The mean nearest-neighbour distance and density of the 7 crystals of space group Pmn2_1 in the following table are calculated values, obtained with PET-OMAD-S as implemented in UPET 0.3.1. Unlike the other columns, the mean atomic mass is derived from the formula rather than calculated.

```
crystal   mean nearest-neighbour distance (Å)  mean atomic mass (u)  density (g/cm³)
HfWO5                                  1.8922                    63            7.439
AuRhGe2                                2.4815                   111           11.374
InCoAuBi                               2.6332                   145           12.081
Li3BiO4                                1.9644                    37            5.112
HfTiSiC                                2.2227                    67            8.420
PdPtGe2                                2.4833                   112           11.600
ZrHfSi2                                2.5785                    81            7.958
```

There is a general tendency for the mean atomic mass to be higher in crystals whose mean nearest-neighbour distance is larger. The tendency does not hold for every pair. Li3BiO4 has the larger mean nearest-neighbour distance (1.9644 Å against 1.8922 Å for HfWO5), yet its mean atomic mass of 37 u is lower than that of HfWO5, at 63 u. The mean nearest-neighbour distance is largest for InCoAuBi, at 2.6332 Å, and smallest for HfWO5, at 1.8922 Å.